Calculated values (MACE-MPA-0, MACE) of the maximum shift of a host atom, outward shift of the neighbours and defect formation energy are listed for 13 point defects in crystals that contain germanium.

\begin{tabular}{lrrrrr}
\hline
crystal & crystal structure & defect & max. shift of a host atom (Å) & mean outward shift of neighbours (Å) & defect formation energy (eV) \\
\hline
SiGe7 & R3m & Ge vacancy (site 3 of 7), cell of 31 atoms & 0.382 & -0.31 & 1.7 \\
ZrHfGe2O8 & I-4 & O vacancy (site 1 of 2), cell of 23 atoms & 0.285 & -0.28 & 4.1 \\
SiGe & P3m1 & Ge vacancy (site 4 of 4), cell of 31 atoms & 0.200 & -0.19 & 2.6 \\
SiGe3 & C2/m & Si-on-Ge antisite (site 1 of 3), cell of 32 atoms & 0.050 & -0.05 & 0.0 \\
Ni7IrSi6Ge2 & Pm & Si-on-Ge antisite (next to 1 Ir, 5 Ni and 2 Si), cell of 32 atoms & 0.081 & -0.05 & -0.5 \\
Si4Ge7Sn & P3m1 & Si-on-Ge antisite (site 4 of 7), cell of 48 atoms & 0.056 & -0.05 & 0.1 \\
SiGe5N8 & Pm & Ge vacancy (site 4 of 5), cell of 41 atoms & 0.248 & -0.03 & 8.4 \\
LaAlGe & P-6m2 & La vacancy, cell of 23 atoms & 0.131 & -0.02 & 3.3 \\
GaFe3Ge2 & P6/mmm & Ge vacancy, cell of 35 atoms & 0.104 & 0.00 & 2.4 \\
Si3Ge3N8 & P-6 & Ge-on-Si antisite, cell of 28 atoms & 0.089 & 0.08 & 2.5 \\
Si13Ge3 & Cm & Si vacancy (site 11 of 13), cell of 31 atoms & 0.729 & 0.14 & 2.8 \\
MgGeN2 & P3m1 & Mg-on-Ge antisite, cell of 36 atoms & 0.210 & 0.15 & 0.6 \\
Si5GeN8 & Cc & Si vacancy (site 3 of 5), cell of 27 atoms & 0.804 & 0.33 & 10.5 \\
\hline
\end{tabular}

The Si vacancy in Si5GeN8 has the largest maximum shift of a host atom in the table, 0.804 Å, and the Si-on-Ge antisite in SiGe3 the smallest, 0.050 Å. Crystals with a higher defect formation energy mostly have a larger maximum shift of a host atom as well. The La vacancy in LaAlGe and the Ge vacancy in SiGe7 go against this. The La vacancy in LaAlGe has the higher defect formation energy (3.3 eV against 1.7 eV), yet its maximum shift of a host atom is smaller: 0.131 Å against 0.382 Å. Each defect is neutral, and any atom added or removed is exchanged with its pure element.